Calculated density and volume per atom of crystals of three elements

Below we give the density and volume per atom for 10 crystals of three elements, as calculated with PBEsol in VASP 6.6.1.

| crystal | structure | density (g/cm³) | volume per atom (Å³) |
|---|---|---|---|
| LuCrO3 | Pnma | 8.85 | 10.32 |
| TiMoS5 | Pmn2_1 | 3.15 | 22.93 |
| Ta5VN6 | P-6 | 13.19 | 10.91 |
| Ta2SiS | Amm2 | 10.81 | 16.20 |
| Na3InSe2 | Pmmm | 3.06 | 30.95 |
| TiPdGe | P-62m | 8.24 | 15.25 |
| GaIn3Sb4 | Pm-3m | 7.05 | 26.52 |
| NbMo3O8 | C222 | 5.52 | 12.74 |
| Zr6Al2Co | P-62m | 6.24 | 19.52 |
| HfMoN2 | Pmm2 | 11.78 | 10.66 |

The volume per atom and the density run in opposite directions: where the volume per atom is larger, the density is usually lower. The trend does not hold for Ta5VN6 and LuCrO3. Although the volume per atom of Ta5VN6 is larger (10.91 Å³ against 10.32 Å³), its density is higher (13.19 g/cm³ against 8.85 g/cm³). Although Ta5VN6 has the larger volume per atom, it is the denser of the two because its atoms are heavier on average (86.6 u against 55.0 u for LuCrO3). Since density is the mean atomic mass divided by the volume per atom, the heavier atoms account for the difference. Na3InSe2 has the largest volume per atom in the table (30.95 Å³), and LuCrO3 has the smallest volume per atom (10.32 Å³).